## Films with (100) faces that contain oxygen: calculated surface energy and mean nearest-neighbour distance

For 19 films with (100) faces that contain oxygen, the table gives the surface energy and mean nearest-neighbour distance as we calculate them with PET-OMAD-S, using UPET.

```
crystal          crystal structure    film  surface energy (J/m²)  mean nearest-neighbour distance (Å)
CdSO4(100)                  Pmn2_1  13.0 Å                  0.390                                1.610
CaSO4(100)                    Cmcm  10.5 Å                  0.279                                1.630
SiO2(100)                   C222_1   4.4 Å                  0.552                                1.633
V2O5(100)                     Pmmn   3.5 Å                  0.447                                1.669
TaVO5(100)                  Pmn2_1   9.4 Å                  0.630                                1.766
Al2O3(100)                    C2/m  17.4 Å                  0.733                                1.791
WSiO4(100)                    Cmmm   6.4 Å                  1.472                                1.813
TiGeO4(100)                   Cmmm   6.5 Å                  0.479                                1.825
TiWO4(100)                   I-4m2   3.9 Å                  0.867                                1.835
HfTiO4(100)                  I-4m2   3.9 Å                  0.747                                1.885
ZrTiO4(100)                   Pmma   3.9 Å                  0.724                                1.901
CoHgPd2O4(100)                C2/m  11.8 Å                  1.576                                1.901
NbWO4(100)                   I-4m2   8.0 Å                  1.404                                1.916
Na2LiCo3O6(100)               C2/m  12.6 Å                  0.851                                1.955
CuSnO2(100)                 P4/nmm   5.7 Å                  0.575                                2.016
Mg2ZnO3(100)                  C2/m   6.4 Å                  0.857                                2.105
ZrTi2O(100)                   Cmmm   9.3 Å                  1.679                                2.111
BaSrZr2O6(100)               I-42m  11.8 Å                  1.146                                2.136
LaInO3(100)                   Pnma   5.9 Å                  0.829                                2.153
```

- The mean nearest-neighbour distance is largest for LaInO3(100), at 2.153 Å, and smallest for CdSO4(100), at 1.610 Å.
- The surface energy tends to rise with the mean nearest-neighbour distance: where the mean nearest-neighbour distance is larger, the surface energy is mostly higher too.
- CuSnO2(100) and WSiO4(100) go against this tendency. The mean nearest-neighbour distance of CuSnO2(100) is larger (2.016 Å against 1.813 Å), yet its surface energy is lower (0.575 J/m² against 1.472 J/m²).
- A second exception involves LaInO3(100) and CoHgPd2O4(100): LaInO3(100) has the larger mean nearest-neighbour distance (2.153 Å against 1.901 Å), yet its surface energy is lower than that of CoHgPd2O4(100) (0.829 J/m² against 1.576 J/m²).
- A close match in mean nearest-neighbour distance (1.885 Å for HfTiO4(100), 1.901 Å for CoHgPd2O4(100)) does not carry over to the surface energy, which is 0.747 J/m² for HfTiO4(100) and 1.576 J/m² for CoHgPd2O4(100).